This table holds calculated density of states near the Fermi level, defect formation energy and maximum shift of a host atom for 18 nitrogen vacancies. The method was PBEsol, and the program was VASP.

| crystal | crystal structure | defect | DOS within 0.4 eV of the Fermi level (states/eV per atom) | defect formation energy (eV) | max. shift of a host atom (Å) |
|---|---|---|---|---|---|
| TaN | P-62m | N vacancy, cell of 35 atoms | 0.19 | 0.952 | 0.11 |
| Ga6AsN5 | P3m1 | N vacancy (site 2 of 5), cell of 35 atoms | 0.20 | 1.534 | 1.00 |
| Hf4CN3 | R-3m | N vacancy (site 1 of 2), cell of 31 atoms | 0.25 | 3.546 | 0.04 |
| Zr2TaC2N | I4/mmm | N vacancy, cell of 29 atoms | 0.27 | 2.400 | 0.14 |
| TaNb3N4 | Cm | N vacancy (next to 4 Nb and 2 Ta), cell of 23 atoms | 0.27 | 4.835 | 0.02 |
| TaNbN2 | Pmma | N vacancy (next to 4 Nb and 2 Ta), cell of 31 atoms | 0.28 | 3.092 | 0.04 |
| Zr2Hf3N5 | R-3m | N vacancy (site 1 of 3), cell of 29 atoms | 0.30 | 3.516 | 0.06 |
| HfTi2CN2 | P3m1 | N vacancy (next to 3 Hf and 3 Ti), +2.4% biaxial strain in the (0001) plane, cell of 23 atoms | 0.34 | 3.064 | 0.11 |
| NbMo3N4 | P-6m2 | N vacancy (next to 6 Mo), cell of 31 atoms | 0.36 | 1.811 | 0.07 |
| TiTaCN | R3m | N vacancy, cell of 27 atoms | 0.36 | 2.232 | 0.09 |
| HfTi3N4 | Pmmm | N vacancy (site 2 of 3), cell of 31 atoms | 0.40 | 3.043 | 0.08 |
| ZrHfTiN3 | Imm2 | N vacancy (site 3 of 3), cell of 29 atoms | 0.40 | 3.313 | 0.11 |
| HfTiNb2N4 | Pmm2 | N vacancy (next to 2 Hf, 2 Nb and 2 Ti), cell of 31 atoms | 0.41 | 3.175 | 0.08 |
| ZrWN2 | P-6m2 | N vacancy (next to 3 W and 2 Zr), cell of 31 atoms | 0.41 | 1.712 | 0.14 |
| TiMo3N4 | P6_3/mmc | N vacancy (next to 6 Mo), cell of 31 atoms | 0.44 | 2.185 | 0.04 |
| Ni2HN | P-4m2 | N vacancy, cell of 31 atoms | 0.45 | 0.696 | 0.19 |
| TaNbCN | P3m1 | N vacancy, cell of 35 atoms | 0.48 | 3.648 | 0.03 |
| CrMoN2 | P3m1 | N vacancy (site 4 of 4), cell of 31 atoms | 0.55 | 1.518 | 0.12 |

Top of the range in maximum shift of a host atom: the N vacancy in Ga6AsN5, 1.00 Å. Bottom: the N vacancy in TaNb3N4, 0.02 Å. In most cases, where the defect formation energy is higher, the maximum shift of a host atom is smaller. The N vacancy in ZrHfTiN3 goes against this. Its defect formation energy is higher than that of the N vacancy in TiMo3N4 (3.313 eV against 2.185 eV). Yet its maximum shift of a host atom is larger (0.11 Å against 0.04 Å). Each defect is neutral. Its energy counts atoms as exchanged with the pure elements.